### Calculated density and mean nearest-neighbour distance of crystals of space group R-3c

The following table reports calculated density and mean nearest-neighbour distance for 17 crystals of space group R-3c, obtained with PET-OMat-S in UPET. The column for the mean atomic mass contains values derived from the chemical formulae, not from the calculations.

```
crystal  mean atomic mass (u)  density (g/cm³)  mean nearest-neighbour distance (Å)
AlGaO3                     29            5.049                               1.8598
WO3                        58            6.731                               1.9286
ScGaO3                     33            4.513                               1.8829
LaCrO3                     48            6.492                               2.0892
InCl3                      55            3.521                               2.5691
TeSe3                      91            6.003                               2.8381
Ti2O3                      29            4.509                               2.0263
ScBiO3                     60            7.458                               2.1546
Gd2O3                      72            7.738                               2.2877
LaCoO3                     49            7.089                               2.0518
Zr3N2                      60            6.889                               2.2662
AlInO3                     38            6.123                               1.9644
LaScO3                     46            5.681                               2.1589
NaMoO3                     33            4.710                               2.0623
PrAlO3                     43            6.526                               2.0220
LaWAs3                    110            7.900                               2.6334
Ga2O3                      37            6.164                               1.9539
```

The mean nearest-neighbour distance ranges from 1.8598 Å for AlGaO3 to 2.8381 Å for TeSe3. The mean atomic mass and the mean nearest-neighbour distance are positively correlated: where the mean atomic mass is higher, the mean nearest-neighbour distance is usually larger too. For WO3 and NaMoO3 the trend is reversed: WO3 has the higher mean atomic mass of the two (58 u against 33 u), while its mean nearest-neighbour distance is smaller (1.9286 Å against 2.0623 Å). Ga2O3 and Ti2O3 provide another counterexample, since Ga2O3 combines the higher mean atomic mass of the two (37 u vs. 29 u) with a mean nearest-neighbour distance that is smaller than that of Ti2O3 (1.9539 Å vs. 2.0263 Å).